The maximum atomic spin moment, effective hole mass and band gap of 8 crystals of space group R3 were calculated with r2SCAN in VASP and are listed below. The column of mean atomic mass is derived from the formula alone.

| crystal | max. spin moment of an atom (μB) | hole mass (mₑ) | band gap (eV) | mean atomic mass (u) |
|---|---|---|---|---|
| Cr4Se3S3 | 2.982 | 0.4 | 0.388 | 54 |
| AlFe2BiO6 | 3.969 | 1.4 | 1.304 | 44 |
| Sc2TiBiO6 | 0.364 | 3.9 | 0.582 | 44 |
| BaTiFe2O6 | 3.950 | 1.8 | 1.523 | 39 |
| Sc2TiSbO6 | 0.318 | 4.7 | 0.706 | 36 |
| NaFeAs2O6 | 4.079 | 4.2 | 1.256 | 32 |
| Ti2MnNiO6 | 4.401 | 3.9 | 1.266 | 31 |
| YTiAl2O6 | 0.810 | 7.0 | 0.797 | 29 |

Mean atomic mass and effective hole mass mostly run opposite: a higher mean atomic mass usually means a smaller effective hole mass. This does not hold for Sc2TiSbO6 and Ti2MnNiO6. The mean atomic mass of Sc2TiSbO6, 36 u, exceeds the 31 u of Ti2MnNiO6, but the effective hole mass of Sc2TiSbO6 is larger: 4.7 mₑ against 3.9 mₑ. Of all entries, YTiAl2O6 has the largest effective hole mass and Cr4Se3S3 the smallest: 7.0 mₑ and 0.4 mₑ.